### Films with (11-20) faces: mean nearest-neighbour distance and surface energy

We have now calculated the mean nearest-neighbour distance and surface energy for 8 films with (11-20) faces, using PET-OMat-S in UPET, and the results are collected in the table.

| crystal | crystal structure | film | mean nearest-neighbour distance (Å) | surface energy (J/m²) |
|---|---|---|---|---|
| Li2Zn(11-20) | R3m | 5.7 Å | 2.66 | 0.49 |
| Pt(11-20) | hcp | 4.1 Å | 2.63 | 1.79 |
| CrAgSe2(11-20) | R3m | 5.6 Å | 2.48 | 0.43 |
| Sc2Ni2SnTe(11-20) | R3m | 4.3 Å | 2.46 | 1.17 |
| AlP(11-20) | wurtzite | 9.7 Å | 2.35 | 0.80 |
| ZnSiP2(11-20) | R3m | 3.8 Å | 2.21 | 0.47 |
| CaBe2CS(11-20) | P3m1 | 5.1 Å | 1.95 | 0.75 |
| BP(11-20) | wurtzite | 6.3 Å | 1.90 | 1.67 |

Pt(11-20) comes out on top for surface energy with 1.79 J/m², while CrAgSe2(11-20) sits at the bottom with 0.43 J/m². Knowing the surface energy of a crystal in this table tells us little about its mean nearest-neighbour distance.